## Calculated transverse speed of sound, longitudinal speed of sound, shear modulus and density of crystals that contain niobium

This section reports the transverse speed of sound, longitudinal speed of sound, shear modulus and density of 7 crystals that contain niobium. The values were calculated with VASP, using r2SCAN+rVV10.

```
crystal                    transverse speed of sound (km/s)  longitudinal speed of sound (km/s)  shear modulus (GPa)  density (g/cm³)
NbC (rock salt)                                         5.2                                8.80               207.08              7.6
NbO (Pm-3m)                                             4.7                                8.12               161.33              7.3
RbNbO3 (cubic perovskite)                               4.8                                8.03               130.38              5.7
KNbO3 (cubic perovskite)                                5.2                                8.86               127.60              4.7
Hf3NbO8 (Pm-3m)                                         3.5                                6.69               121.44             10.0
Nb6AuPt (Pm-3)                                          2.8                                5.39                85.06             11.2
Nb3Au (Pm-3n)                                           2.5                                5.13                68.79             11.1
```

The lowest density was calculated for KNbO3, 4.7 g/cm³, whereas Nb6AuPt reaches the highest density in the set, 11.2 g/cm³. When the crystals are compared in pairs, the one with the higher density usually has the lower longitudinal speed of sound. A counterexample is NbC, whose density (7.6 g/cm³) is higher than that of RbNbO3 (5.7 g/cm³) but whose longitudinal speed of sound (8.80 km/s) is higher than the value for RbNbO3 (8.03 km/s).